This table gives the density, Debye temperature, Poisson's ratio and Grüneisen parameter of 7 crystals that contain calcium, as obtained from PET-OMAD-S calculations carried out in UPET.

```
crystal,density (g/cm³),elastic Debye temperature (K),Poisson's ratio,Grüneisen parameter at 300 K
CaAuAs (half-Heusler),7.6,171,0.3917,2.8
CaPbF4 (P4/mmm),5.9,301,0.3307,2.2
CaCd3O4 (Pm-3m),7.0,404,0.3074,1.7
Ca2Si (Pnma),2.3,354,0.2425,1.4
Ca3Ga3Ge2SnH3 (R3),4.6,326,0.2492,1.4
CaSi2 (R-3m),2.4,502,0.2119,1.0
CaScGeH (P-6m2),3.5,339,0.3014,0.2
```

The Poisson's ratio ranges from 0.2119 for CaSi2 to 0.3917 for CaAuAs. Looking down the table, one sees that the Poisson's ratio mostly follows the density: crystals with a higher density usually have a higher Poisson's ratio. CaCd3O4 is an exception to this trend: its density is higher than that of CaPbF4 (7.0 g/cm³ against 5.9 g/cm³), yet its Poisson's ratio is lower (0.3074 against 0.3307).